## Volume per atom and density for a set of crystals that contain indium

For this exercise I calculated the volume per atom and density of 13 crystals that contain indium with LDA, running SIESTA 5.4.2, and collected the results in the table below. The mean atomic mass column is taken from the formula, not from the calculations.

```json
[
  {"crystal": "Li5In4", "structure": "P-3m1", "mean atomic mass (u)": 54.9, "volume per atom (Å³)": 18.023, "density (g/cm³)": 5.1},
  {"crystal": "LiIn7", "structure": "P-6m2", "mean atomic mass (u)": 101.3, "volume per atom (Å³)": 23.536, "density (g/cm³)": 7.1},
  {"crystal": "YInAu2", "structure": "Heusler", "mean atomic mass (u)": 149.4, "volume per atom (Å³)": 19.832, "density (g/cm³)": 12.5},
  {"crystal": "NaInO", "structure": "P4/mmm", "mean atomic mass (u)": 51.3, "volume per atom (Å³)": 15.823, "density (g/cm³)": 5.4},
  {"crystal": "AlIn3N4", "structure": "C2/m", "mean atomic mass (u)": 53.4, "volume per atom (Å³)": 11.479, "density (g/cm³)": 7.7},
  {"crystal": "AlIn3N4", "structure": "Pmc2_1", "mean atomic mass (u)": 53.4, "volume per atom (Å³)": 13.836, "density (g/cm³)": 6.4},
  {"crystal": "In4SbAsN2", "structure": "Pmm2", "mean atomic mass (u)": 85.5, "volume per atom (Å³)": 22.075, "density (g/cm³)": 6.4},
  {"crystal": "Sr2VInO6", "structure": "Fm-3m", "mean atomic mass (u)": 43.7, "volume per atom (Å³)": 12.265, "density (g/cm³)": 5.9},
  {"crystal": "GaInS2", "structure": "P-6m2", "mean atomic mass (u)": 62.2, "volume per atom (Å³)": 22.688, "density (g/cm³)": 4.5},
  {"crystal": "InSn2N", "structure": "P6_3/mmc", "mean atomic mass (u)": 91.6, "volume per atom (Å³)": 19.970, "density (g/cm³)": 7.6},
  {"crystal": "InTe", "structure": "C2/m", "mean atomic mass (u)": 121.2, "volume per atom (Å³)": 29.405, "density (g/cm³)": 6.8},
  {"crystal": "Sc5InN6", "structure": "C2/m", "mean atomic mass (u)": 35.3, "volume per atom (Å³)": 11.162, "density (g/cm³)": 5.3},
  {"crystal": "InAu3Sn4", "structure": "P-3m1", "mean atomic mass (u)": 147.6, "volume per atom (Å³)": 23.554, "density (g/cm³)": 10.4}
]
```

A larger volume per atom tends to come with a higher mean atomic mass here, although the pattern is not strict. There are exceptions, such as LiIn7 and YInAu2: LiIn7 has the larger volume per atom (23.536 Å³ against 19.832 Å³), yet its mean atomic mass is lower (101.3 u against 149.4 u). With volume per atom values of 19.832 Å³ and 19.970 Å³, YInAu2 and InSn2N are hard to tell apart by volume per atom. Their mean atomic mass separates them clearly, 149.4 u against 91.6 u. The volume per atom ranges from 11.162 Å³ for Sc5InN6 up to 29.405 Å³ for InTe.

Keep in mind that LDA tends to give slightly smaller volumes than measured, so the densities here are slightly too high.